**On the mean nearest-neighbour distances of crystals that contain titanium**

The following table contains the mean nearest-neighbour distances of 14 crystals that contain titanium. These values were obtained by calculation with PBE, run in the unnamed plane-wave code. Unlike the other columns, the mean atomic mass was taken from the formula rather than calculated.

```
crystal              mean atomic mass (u)  mean nearest-neighbour distance (Å)
Ti3Ni3SiGe2 (P-62m)                  54.8                                 2.46
ZrTiSi2O8 (I-4)                      26.9                                 1.73
TiAu (WC type)                      122.4                                 2.85
TiAlCu (P3m1)                        46.1                                 2.69
TiVO4 (I4_1md)                       27.1                                 1.85
Ti2TaNbSi4 (Pmmm)                    60.2                                 2.58
TiCo4Mo5Si6 (Amm2)                   58.2                                 2.34
TiNb3Ru5W (Pm)                      101.6                                 2.63
ZrHfTi2Ir4Si4 (Pm)                  103.9                                 2.53
Li2TiCoO4 (Cm)                       23.1                                 1.99
ZrHfTiN3 (Imm2)                      59.9                                 2.21
TiPdGe (P-62m)                       75.6                                 2.58
TiInO3 (R3c)                         42.1                                 1.99
BaSrTiRuO6 (F-43m)                   47.0                                 2.15
```

The mean atomic mass and the mean nearest-neighbour distance generally rose together: a higher mean atomic mass mostly went with a larger mean nearest-neighbour distance. Compared with TiAlCu, ZrHfTi2Ir4Si4 had a higher mean atomic mass, 103.9 u against 46.1 u, and yet a smaller mean nearest-neighbour distance, 2.53 Å against 2.69 Å, contrary to the tendency. No crystal in the table exceeded TiAu in mean nearest-neighbour distance (2.85 Å), and none fell below ZrTiSi2O8 (1.73 Å). Although their mean atomic mass was almost identical, 46.1 u for TiAlCu and 47.0 u for BaSrTiRuO6, the two differed clearly in mean nearest-neighbour distance, with 2.69 Å against 2.15 Å.